Bulk modulus, minimum direct gap and maximum zone-centre phonon frequency without LO shift of crystals that contain zinc

Below are bulk modulus, minimum direct gap and maximum zone-centre phonon frequency without LO shift of 18 crystals that contain zinc. All values were calculated in the unnamed code with PBEsol.

| crystal | bulk modulus (GPa) | minimum direct gap (eV) | max. phonon at Γ, no LO shift (cm⁻¹) |
|---|---|---|---|
| Zn3PbTe4 (P6_3mc) | 40 | 1.03 | 177.6 |
| Zn2Cd3Te5 (R3m) | 44 | 0.69 | 185.8 |
| Zn3HgTe4 (P6_3mc) | 48 | 0.66 | 182.2 |
| Zn2Cd2Te3Se (C2) | 48 | 0.77 | 201.4 |
| Zn3CdTe3Se (P3m1) | 49 | 0.22 | 198.7 |
| Zn3Te2Se (Imm2) | 54 | 1.03 | 213.7 |
| Zn5Te2Se3 (R3m) | 58 | 0.50 | 234.7 |
| Zn5Cd2Se7 (R3m) | 60 | 0.74 | 237.7 |
| ZnCd5SeS5 (P31m) | 62 | 1.03 | 298.9 |
| Zn4TeSe2S (Pm) | 63 | 0.89 | 302.0 |
| TiZnCuAgS4 (I-4) | 80 | 0.94 | 405.0 |
| ZnBeS2 (I-42d) | 88 | 2.97 | 568.6 |
| ZnSnO3 (C2/m) | 129 | 0.86 | 663.8 |
| MgZn4CdO6 (Cm) | 132 | 0.73 | 569.2 |
| Zn3CdO4 (Pmm2) | 133 | 0.20 | 525.9 |
| Mg4ZnO5 (C2/m) | 163 | 3.86 | 574.0 |
| Zn2SiO4 (Pbam) | 185 | 2.35 | 793.4 |
| ZnSiO3 (R-3) | 204 | 4.11 | 767.1 |

At 204 GPa, the bulk modulus of ZnSiO3 is the highest bulk modulus in the table. At 40 GPa, that of Zn3PbTe4 is the lowest bulk modulus. Maximum zone-centre phonon frequency without LO shift and bulk modulus tend to rise together.

Compared with Zn3CdO4, ZnSnO3 has the higher maximum zone-centre phonon frequency without LO shift (663.8 cm⁻¹ against 525.9 cm⁻¹), yet its bulk modulus of 129 GPa is lower than the 133 GPa of Zn3CdO4. Mean bulk modulus: 158 GPa for the 6 crystals that contain oxygen, 58 GPa for the rest. The maximum zone-centre phonon frequency without LO shift hardly separates ZnBeS2 (568.6 cm⁻¹) from Mg4ZnO5 (574.0 cm⁻¹), while the bulk modulus does, at 88 GPa and 163 GPa.